## Results for crystals of space group I4/mmm: density of states near the Fermi level and net spin moment per atom

We calculated the density of states near the Fermi level and net spin moment per atom of 10 crystals of space group I4/mmm with r2SCAN+rVV10, using VASP, and collect the results here. Structure relaxation had been done separately, with PBEsol. The mean atomic mass is not a result of the calculations. It follows directly from the formula.

| crystal | mean atomic mass (u) | DOS within 0.2 eV of the Fermi level (states/eV per atom) | net moment per atom (μB) |
|---|---|---|---|
| HfCo2Pt2 | 137 | 0.62 | 0.7 |
| Co2Ir2Ru | 121 | 0.99 | 0.8 |
| GdOs2Si2 | 119 | 0.55 | 1.4 |
| Fe2PdPt | 103 | 0.58 | 1.7 |
| GdRu2Ge2 | 101 | 0.51 | 1.4 |
| Co2Rh2Ru | 85 | 1.00 | 0.9 |
| Co2Cu2Ru | 69 | 0.78 | 0.7 |
| GdNi2Si2 | 66 | 0.61 | 1.5 |
| La2CoO4 | 57 | 0.17 | 0.3 |
| Ti3Co2Cu2 | 56 | 0.69 | 0.2 |

In this table, Co2Rh2Ru has the highest density of states near the Fermi level, at 1.00 states/eV per atom, and La2CoO4 the lowest, at 0.17 states/eV per atom. Sorting the crystals by density of states near the Fermi level does not put them in any recognizable order of net spin moment per atom.